**Crystals of space group I4/mmm that contain iron, computed elastic constant C11 and longitudinal speed of sound**

The table lists the elastic constant C11 and longitudinal speed of sound of 16 crystals of space group I4/mmm that contain iron, calculated with MACE-MPA-0 in MACE 0.3.16. Mean atomic mass is taken from the formula, not from the calculations.

| crystal | mean atomic mass (u) | C11 (GPa) | longitudinal speed of sound (km/s) |
|---|---|---|---|
| V7Fe | 51.6 | 304 | 6.802 |
| Mn5Fe3 | 55.3 | 304 | 5.692 |
| Fe4Ni4Ir | 72.3 | 304 | 5.287 |
| FeCo2Pt2 | 112.8 | 316 | 4.579 |
| Fe2CoNi | 57.3 | 188 | 5.186 |
| Al2Fe | 36.6 | 219 | 7.434 |
| Fe3Co2 | 57.1 | 313 | 6.618 |
| FeCo4 | 58.3 | 263 | 5.436 |
| Fe5Ni4 | 57.1 | 269 | 5.451 |
| Al3Fe2 | 38.5 | 228 | 7.300 |
| Sc2Ga4FeGe2 | 63.3 | 149 | 4.921 |
| Fe2Co3Pt2 | 96.9 | 370 | 4.971 |
| Al3Fe4 | 43.5 | 164 | 6.104 |
| Sc2FeGe2Sn4 | 85.1 | 80 | 3.406 |
| Fe2Pd | 72.7 | 240 | 4.846 |
| FeNi2Pd | 69.9 | 238 | 5.582 |

For Al2Fe the longitudinal speed of sound is 7.434 km/s, the highest longitudinal speed of sound listed. For Sc2FeGe2Sn4 it is 3.406 km/s, the lowest longitudinal speed of sound listed. A higher mean atomic mass mostly goes with a lower longitudinal speed of sound in this table. FeNi2Pd runs against this: its mean atomic mass is higher than that of Fe2CoNi (69.9 u against 57.3 u), yet its longitudinal speed of sound is higher (5.582 km/s against 5.186 km/s). The mean longitudinal speed of sound is 6.946 km/s among the 3 crystals that contain aluminium and 5.291 km/s among the others.